## Calculated net spin moment per atom, formation energy and density for crystals of space group I4/mmm

For 14 crystals of space group I4/mmm I calculated the net spin moment per atom, formation energy and density with PBE, using VASP, and collected the results below.

```
crystal      net moment per atom (μB)  formation energy (eV/atom)  density (g/cm³)
Fe5CuPd2N2                       1.37                      -0.073              8.4
SrCo2As2                         0.20                      -0.610              6.4
NdPd2As2                         0.68                      -0.858              8.6
NdFe2Sb2                         1.73                      -0.281              7.7
ZnFeRuGe                         0.37                      -0.001              9.2
Ta4Al3Co8Ag                      0.32                      -0.248             10.8
Mn2Co3Pt2                        0.74                      -0.023             13.1
SrMnBiAs                         0.00                      -0.571              6.6
MnFe3Pd4                         1.75                      -0.063              9.5
SmZn2Pd2                         1.21                      -0.549              8.5
Fe2Ni                            1.88                      -0.014              8.2
Ni2Pd                            0.54                       0.033              9.9
TmAg2B2C                         0.23                      -0.030              8.2
BaMnBiP                          0.93                      -0.541              6.4
```

Within this table, knowing the formation energy doesn't help much in guessing the net spin moment per atom. The net spin moment per atom runs from 0.00 μB for SrMnBiAs up to 1.88 μB for Fe2Ni. Splitting the table: 5 crystals contain iron, and their mean net spin moment per atom is 1.42 μB, against 0.54 μB for the remaining ones.